The following table reports calculated values of the distance to the site's neighbours, substitution energy, change in volume per atom and maximum gap near the Fermi level for 11 point defects in crystals that contain yttrium, obtained at the PBE level in the unnamed code.

```
crystal    crystal structure                      defect  mean distance to neighbours (Å)  substitution energy (eV)  change in volume (%)  max. gap near the Fermi level (eV)
YScInN3                 Imm2  Sn-doped, cell of 54 atoms                             2.33                      0.84                -0.049                                 1.2
YGa2N3                  P3m1  Zn-doped, cell of 24 atoms                             2.10                      2.18                 0.496                                 1.0
YSc3Al2N6                 C2  Mg-doped, cell of 36 atoms                             2.30                      1.27                 0.234                                 0.8
Y2ScAlN4                R-3m  Si-doped, cell of 32 atoms                             2.54                      3.21                 8.356                                 0.5
YSc2In2N5                R3m  Ti-doped, cell of 40 atoms                             2.24                      0.68                -1.864                                 1.0
Y3In2N5                 R-3m  Cd-doped, cell of 30 atoms                             2.48                      1.49                 0.515                                 1.6
YSc2InN4               I-4m2   C-doped, cell of 32 atoms                             2.35                      3.50                 0.687                                 0.4
Y2O3                   P-3m1  La-doped, cell of 45 atoms                             2.49                      0.48                 1.209                                 4.1
YSc5In2N8                R3m   S-doped, cell of 48 atoms                             2.53                      0.57                 2.185                                 0.7
LaYGeO5                   Pc  As-doped, cell of 32 atoms                             2.30                      5.48                 5.381                                 1.7
YAlInN3                 P3m1  Zn-doped, cell of 54 atoms                             2.30                      3.15                 0.683                                 1.7
```

Within this table, the distance to the site's neighbours and the maximum gap near the Fermi level show no clear relation to each other. A similar distance to the site's neighbours does not guarantee a similar maximum gap near the Fermi level: Cd-doped Y3In2N5 and La-doped Y2O3, with 2.48 Å and 2.49 Å, have maximum gaps near the Fermi level of 1.6 eV and 4.1 eV.